What you see in the table are the mean nearest-neighbour distance and density of 6 crystals of space group R3, calculated with PET-OMat-S using UPET. We didn't compute the mean atomic mass. It is set by the formula of each crystal.

| crystal | mean nearest-neighbour distance (Å) | density (g/cm³) | mean atomic mass (u) |
|---|---|---|---|
| Li7NbO6 | 1.9381 | 3.0 | 17.0 |
| Y3Au3SeS5 | 2.5897 | 6.0 | 91.4 |
| Si7Ge | 2.3566 | 3.0 | 33.7 |
| Na2BiSbO6 | 2.1089 | 5.5 | 47.3 |
| Ni3SeO6 | 1.9019 | 5.8 | 35.1 |
| Y3Au3Se5S | 2.6677 | 6.5 | 107.0 |

For the 3 crystals that contain selenium, the density averages 6.1 g/cm³, compared with 3.8 g/cm³ for the remaining ones. If you sort by density, the mean atomic mass tends to climb along with it. It is a tendency, not a strict rule.

Ni3SeO6 and Na2BiSbO6 go against the trend. Ni3SeO6 has the higher density of the two (5.8 g/cm³ versus 5.5 g/cm³), but its mean atomic mass of 35.1 u is lower than the 47.3 u we get for Na2BiSbO6. Here Na2BiSbO6 has heavier atoms than Ni3SeO6 and is still less dense. The explanation is the volume: each atom of Na2BiSbO6 takes 14.381 Å³, each atom of Ni3SeO6 only 10.054 Å³. Density is mean atomic mass divided by volume per atom, so nothing else is needed.